The table lists minimum direct gap and ionisation energy for 13 films with (001) faces. All values were calculated with PBEsol in GPAW 26.7.0. Geometries come from a prior relaxation with PBE.

| crystal | crystal structure | film | minimum direct gap (eV) | ionisation energy (eV) |
|---|---|---|---|---|
| HfTiO4(001) | P2/c | 7.7 Å | 2.163 | 6.1 |
| MgS(001) | rock salt | 15.7 Å | 2.974 | 5.5 |
| Cd2P3Cl(001) | C2/c | 3.8 Å | 1.870 | 5.0 |
| CsI3(001) | Pnma | 15.7 Å | 1.809 | 6.0 |
| Na3HF2(001) | C2/m | 6.3 Å | 4.291 | 4.8 |
| TlCl(001) | rock salt | 9.8 Å | 2.728 | 5.6 |
| Si(001) | C2/m | 11.1 Å, H-capped | 1.322 | 4.9 |
| TiGe2O6(001) | C2 | 17.6 Å | 3.888 | 8.2 |
| Cs2KI3(001) | – | 11 Å, Cs at the surface | 3.843 | 5.0 |
| Zr3Ti3Se4O8(001) | – | 8 Å, Se at the surface | 0.990 | 6.2 |
| Hf2Ge3O10(001) | – | 7 Å, Hf at the surface | 1.337 | 3.9 |
| KI(001) | – | 11 Å, K at the surface | 3.872 | 5.7 |
| WPbO4(001) | I4_1/a | 9.2 Å | 3.172 | 7.3 |

Minimum direct gap does not follow ionisation energy in any clear way here. At the top of the range in minimum direct gap stands Na3HF2(001) with 4.291 eV. At the bottom stands Zr3Ti3Se4O8(001) with 0.990 eV.